**Comparing magnesium vacancies by maximum shift of a host atom, maximum atomic spin moment and maximum gap near the Fermi level**

None of the numbers below were measured. The maximum shift of a host atom, maximum atomic spin moment and maximum gap near the Fermi level of these 10 magnesium vacancies were calculated with r2SCAN in VASP.

```
crystal,crystal structure,defect,max. shift of a host atom (Å),max. spin moment of an atom (μB),max. gap near the Fermi level (eV)
MgSnP2,I-42d,"Mg vacancy, cell of 31 atoms",0.1,0.200,1.228
Mg2ZnCdO4,Pm,"Mg vacancy (site 2 of 2), cell of 31 atoms",0.5,0.417,1.655
Mg4CdSe5,R3m,"Mg vacancy (site 3 of 4), cell of 29 atoms",0.0,0.279,2.183
Mg2ZnCdS4,R3m,"Mg vacancy (site 2 of 2), cell of 31 atoms",0.1,0.286,2.230
Mg2SeS,R3m,"Mg vacancy (next to 3 S and 1 Se), cell of 31 atoms",0.4,0.381,2.712
Mg2GeO4,spinel,"Mg vacancy, cell of 27 atoms",0.2,0.331,3.364
Mg2TiSiO6,R3,"Mg vacancy (site 2 of 2), cell of 39 atoms",0.2,0.216,3.635
MgO,wurtzite,"Mg vacancy, cell of 35 atoms",0.3,0.385,3.740
Mg3CdF8,P2/m,"Mg vacancy (site 2 of 2), cell of 23 atoms",0.4,0.423,5.196
Mg2SiO4,spinel,"Mg vacancy, cell of 27 atoms",0.1,0.270,5.311
```

No crystal in the table exceeds the maximum atomic spin moment of the Mg vacancy in Mg3CdF8, at 0.423 μB, and none falls below that of the Mg vacancy in MgSnP2, at 0.200 μB. Crystals with a larger maximum shift of a host atom tend to have a larger maximum atomic spin moment as well, though not in every case. The Mg vacancy in Mg2TiSiO6 and the Mg vacancy in Mg2ZnCdS4 go against this trend. The Mg vacancy in Mg2TiSiO6 has the larger maximum shift of a host atom (0.2 Å against 0.1 Å), yet its maximum atomic spin moment is smaller, at 0.216 μB against 0.286 μB.